Listed below are the maximum atomic spin moment and density of states near the Fermi level of 8 films with (111) faces, as calculated using PW91 and the FLEUR code. These calculations were performed on structures relaxed earlier with PBEsol.

| crystal | crystal structure | film | max. spin moment of an atom (μB) | DOS within 0.2 eV of the Fermi level (states/eV per atom) |
|---|---|---|---|---|
| Ni2Rh3(111) | – | 11 Å, Ni at the surface | 0.630 | 1.787 |
| FeCo(111) | – | 8 Å, Fe at the surface | 2.356 | 1.241 |
| CoCu3(111) | Cu3Au type | 4.1 Å | 1.583 | 1.113 |
| Ni2Cu3(111) | – | 10 Å, Ni at the surface | 0.295 | 0.967 |
| FeNi3(111) | Cu3Au type | 6.0 Å | 2.912 | 0.961 |
| CoPd(111) | – | 8 Å, Pd at the surface | 1.775 | 0.855 |
| Co(111) | – | 8 Å, Co at the surface | 1.749 | 0.758 |
| CoAu(111) | – | 8 Å, Au at the surface | 1.701 | 0.412 |

The largest maximum atomic spin moment in the table is that of FeNi3(111), at 2.912 μB, whereas Ni2Cu3(111), at 0.295 μB, has the smallest. No clear relation between the maximum atomic spin moment and the density of states near the Fermi level is apparent in these data.